### Crystals of space group C2/m and their net spin moment per atom, density of states near the Fermi level and degree of spin polarisation near the Fermi level

The table that follows gathers 18 crystals of space group C2/m together with their net spin moment per atom, density of states near the Fermi level and degree of spin polarisation near the Fermi level. The values are not measured but calculated, with PBE as implemented in FLEUR MaX-R8.1.

```
crystal    net moment per atom (μB)  DOS within 0.2 eV of the Fermi level (states/eV per atom)  degree of spin polarisation (%)
Sr2HfRuO6                     0.200                                                      0.282                               99
HfRuPb2O6                     0.200                                                      0.308                               98
Ni3Pd2                        0.553                                                      1.608                               80
NiPd                          0.526                                                      1.554                               78
Ni5Au2                        0.390                                                      1.705                               78
CoNi2Pd                       0.867                                                      1.251                               75
FeNi3                         1.151                                                      1.213                               73
Co3Pd                         1.393                                                      1.036                               73
FeCo2Ni                       1.645                                                      1.059                               70
CoNi3Pt2                      0.764                                                      1.279                               70
Ni3Pt                         0.561                                                      1.642                               69
Co3Cu                         1.240                                                      1.014                               68
CoCu                          0.802                                                      0.924                               63
NiPt                          0.556                                                      1.462                               61
CoCu2Ag                       0.398                                                      0.863                               61
CoNi2Ru                       0.697                                                      1.489                               20
FeNi6Os                       0.588                                                      1.139                               18
CrGa8W                        0.172                                                      0.366                               13
```

The degree of spin polarisation near the Fermi level gives little indication of the net spin moment per atom here. The two do not appear to be related in any clear way. The net spin moment per atom ranges from 0.172 μB for CrGa8W to 1.645 μB for FeCo2Ni.